We ran BLYP calculations in VASP for 6 films with (001) faces and report their work function and density of states near the Fermi level in the following table. The relaxation of the structures was carried out with PBE, before the calculations reported here.

| crystal | crystal structure | film | work function (eV) | DOS within 0.2 eV of the Fermi level (states/eV per atom) |
|---|---|---|---|---|
| CrTe(001) | rock salt | 8.6 Å | 3.5 | 0.384 |
| ScP(001) | rock salt | 15.9 Å | 4.2 | 0.109 |
| ScBN2(001) | C2/m | 9.9 Å | 4.1 | 0.128 |
| Ti2N(001) | I4_1/amd | 6.7 Å | 3.2 | 0.729 |
| TiCu(001) | P4/nmm | 11.8 Å | 3.8 | 1.173 |
| TiSi2(001) | Fddd | 10.7 Å | 3.4 | 0.636 |

Of all entries, ScP(001) has the largest work function (4.2 eV), while Ti2N(001) has the smallest (3.2 eV). In most cases, the crystal with the larger work function has the lower density of states near the Fermi level. An example that does not fit is TiCu(001), whose work function (3.8 eV) is larger than that of TiSi2(001) (3.4 eV), although its density of states near the Fermi level (1.173 states/eV per atom) is higher than that of TiSi2(001) (0.636 states/eV per atom).